Listed here are 8 crystals that contain germanium with their effective electron masses, calculated at the optB86b-vdW level using VASP. Unlike the other columns, the mean atomic mass was not calculated but derived from the formula of each crystal.

<table>
<tr><th>crystal</th><th>electron mass (mₑ)</th><th>mean atomic mass (u)</th></tr>
<tr><td>SiGe (zinc blende)</td><td>0.274</td><td>50.4</td></tr>
<tr><td>GeSnP2 (R3m)</td><td>0.329</td><td>63.3</td></tr>
<tr><td>ZrGeO4 (P-4m2)</td><td>0.257</td><td>38.0</td></tr>
<tr><td>GeO2 (rutile)</td><td>0.205</td><td>34.9</td></tr>
<tr><td>GeC (P6_3/mmc)</td><td>0.491</td><td>42.3</td></tr>
<tr><td>GeC (R-3m)</td><td>0.310</td><td>42.3</td></tr>
<tr><td>Si2GeSnO8 (P2/m)</td><td>0.301</td><td>31.3</td></tr>
<tr><td>Li2GeN2 (I4/mmm)</td><td>0.433</td><td>22.9</td></tr>
</table>

In this table, the effective electron mass and the mean atomic mass show no clear relation to each other. The 3 crystals that contain oxygen have a mean effective electron mass of 0.254 mₑ, and the others one of 0.367 mₑ.